Crystals that contain oxygen: maximum atomic spin moment, band gap, mean nearest-neighbour distance and density

The table covers 10 crystals that contain oxygen. Its columns give the maximum atomic spin moment, band gap, mean nearest-neighbour distance and density, computed with PBEsol in the unnamed code.

| crystal | max. spin moment of an atom (μB) | band gap (eV) | mean nearest-neighbour distance (Å) | density (g/cm³) |
|---|---|---|---|---|
| MnCO3 (R-3c) | 4.17 | 1.6 | 1.47 | 3.8 |
| NiSb2O6 (P-31m) | 1.60 | 0.7 | 2.02 | 6.5 |
| CoO (R-3m) | 2.27 | 0.0 | 2.07 | 7.1 |
| BaCaRu2O6 (P4/mmm) | 0.87 | 0.0 | 2.11 | 6.6 |
| KEuHfNbO6 (P4/nmm) | 6.67 | 0.0 | 2.16 | 7.0 |
| ScRuBi2O6 (P4/mmm) | 0.60 | 0.0 | 2.12 | 8.7 |
| Ba4Co2Cu4Se3SO4 (Amm2) | 1.97 | 0.0 | 2.31 | 6.7 |
| Pr2TiZnO6 (Fm-3m) | 1.97 | 0.0 | 2.08 | 7.0 |
| Eu3Sb5O12 (I-43m) | 6.01 | 0.0 | 2.04 | 6.6 |
| MnAlBi2O6 (R3) | 3.18 | 0.0 | 2.00 | 8.5 |

On the whole, a crystal with a higher density has a smaller band gap. This is a tendency, not a law. Compare NiSb2O6 and BaCaRu2O6. The density is nearly equal, 6.5 g/cm³ against 6.6 g/cm³, but the band gap is not: 0.7 eV for NiSb2O6, 0.0 eV for BaCaRu2O6. ScRuBi2O6 has the highest density in the table, at 8.7 g/cm³. MnCO3 has the lowest density, at 3.8 g/cm³.

PBEsol usually gives band gaps that are smaller than those measured.